# Band gap and minimum optical phonon frequency across crystals of space group Fm-3m

For 12 crystals of space group Fm-3m, I give the band gap and minimum optical phonon frequency below. These are calculated values, obtained with PBEsol as implemented in GPAW 26.7.0.

```
crystal    band gap (eV)  min. optical phonon at Γ (cm⁻¹)
GaFe3               0.00                           213.98
V3Si                0.00                           182.90
Li3Sb               0.72                           178.96
TaW3                0.00                           177.47
Ca2OsH6             2.65                           174.22
Rb2MnF6             2.57                            68.54
CaMnF6              2.40                           −41.88
K2CuAsCl6           0.40                           −43.98
K2GaCuCl6           0.00                           −44.99
Ag2SnBr6            0.44                           −97.02
Ca2TaBiO6           1.71                          −248.33
Rb2VF6              0.00                          −325.16
```

In this table, the minimum optical phonon frequency and the band gap show no clear relation. The minimum optical phonon frequency hardly differs between TaW3 (177.47 cm⁻¹) and Ca2OsH6 (174.22 cm⁻¹), while the band gap does, at 0.00 eV against 2.65 eV. Mean band gap: 2.25 eV for the 3 crystals that contain calcium, 0.46 eV for all others. Band gaps calculated with PBEsol are usually smaller than measured ones. Negative entries in this table are imaginary frequencies. They show that the structure is not stable in this form.